### Computed Debye temperature, longitudinal speed of sound and formation energy for crystals of space group Imm2

Each of the 12 crystals of space group Imm2 below appears with its Debye temperature, longitudinal speed of sound and formation energy. The values come from calculations with PET-OMAD-S in UPET 0.3.1.

| crystal | elastic Debye temperature (K) | longitudinal speed of sound (km/s) | formation energy (eV/atom) |
|---|---|---|---|
| Cd3TeSeS | 179.37 | 3.542 | -0.5044 |
| Al2BAs2P | 464.22 | 6.514 | -0.2124 |
| Ga2InAs2P | 291.43 | 4.559 | -0.2857 |
| W5MoN6 | 429.43 | 5.802 | -0.3394 |
| Ti2TaVMo2 | 317.84 | 5.152 | 0.1144 |
| Ti2RuMoN2 | 562.27 | 7.071 | -0.8709 |
| Nb2AsP | 442.52 | 6.152 | -0.9168 |
| ZrHfW2Mo2 | 279.45 | 4.652 | -0.1452 |
| Hg3TeSeS | 131.09 | 2.840 | -0.1588 |
| Si3Ge2Sn | 342.24 | 5.298 | 0.0689 |
| Zn3TeSeS | 263.40 | 4.283 | -0.5979 |
| TaMoC2 | 585.52 | 6.802 | -0.2957 |

The Debye temperature and the longitudinal speed of sound mostly rise together in this table. One exception involves Ga2InAs2P and ZrHfW2Mo2. Although Ga2InAs2P has the higher Debye temperature, with 291.43 K against 279.45 K, its longitudinal speed of sound of 4.559 km/s is lower than that of ZrHfW2Mo2, 4.652 km/s. The longitudinal speed of sound ranges from 2.840 km/s for Hg3TeSeS to 7.071 km/s for Ti2RuMoN2.